### Mean nearest-neighbour distance and lattice parameter c computed for crystals of the NiAs type

Listed below are the mean nearest-neighbour distance and lattice parameter c of 11 crystals of the NiAs type, as calculated using SevenNet-0 and the SevenNet code.

```json
[
  {"crystal": "CoIr", "mean nearest-neighbour distance (Å)": 2.572, "c (Å)": 8.23},
  {"crystal": "ZrTe", "mean nearest-neighbour distance (Å)": 2.940, "c (Å)": 7.94},
  {"crystal": "MgTe", "mean nearest-neighbour distance (Å)": 3.000, "c (Å)": 7.03},
  {"crystal": "MoP", "mean nearest-neighbour distance (Å)": 2.465, "c (Å)": 6.34},
  {"crystal": "TaN", "mean nearest-neighbour distance (Å)": 2.243, "c (Å)": 5.91},
  {"crystal": "VSe", "mean nearest-neighbour distance (Å)": 2.606, "c (Å)": 5.85},
  {"crystal": "MoN", "mean nearest-neighbour distance (Å)": 2.187, "c (Å)": 5.71},
  {"crystal": "IrSn", "mean nearest-neighbour distance (Å)": 2.732, "c (Å)": 5.65},
  {"crystal": "PdSb", "mean nearest-neighbour distance (Å)": 2.785, "c (Å)": 5.62},
  {"crystal": "PtSb", "mean nearest-neighbour distance (Å)": 2.775, "c (Å)": 5.49},
  {"crystal": "CoTe", "mean nearest-neighbour distance (Å)": 2.617, "c (Å)": 5.28}
]
```

Within this set, the lattice parameter c does not vary in any consistent way with the mean nearest-neighbour distance.